Here you will find 6 crystals of space group C2/c with their shear modulus, Poisson's ratio, lattice parameter a and Debye temperature, each value calculated using PBE as implemented in VASP 6.6.1.

```
crystal	shear modulus (GPa)	Poisson's ratio	a (Å)	elastic Debye temperature (K)
BaS2	14	0.324	9.314	207.4
Hg2As3I	15	0.300	8.518	156.2
Li2PbO2	11	0.350	7.577	191.3
NaSbO2	18	0.253	7.552	257.3
KMnS2	11	0.286	7.116	236.3
PtP2	74	0.260	7.045	383.3
```

The Debye temperature mostly runs against the lattice parameter a. Crystals whose lattice parameter a is larger generally show a lower Debye temperature. A case that breaks the pattern is BaS2. Its lattice parameter a of 9.314 Å is larger than the 8.518 Å of Hg2As3I, and yet its Debye temperature, at 207.4 K, is higher than the 156.2 K of Hg2As3I.

Of all entries, PtP2 has the highest Debye temperature (383.3 K) and Hg2As3I has the lowest Debye temperature (156.2 K). A similar lattice parameter a does not guarantee a similar Debye temperature. Compare KMnS2 (7.116 Å, 236.3 K) with PtP2 (7.045 Å, 383.3 K).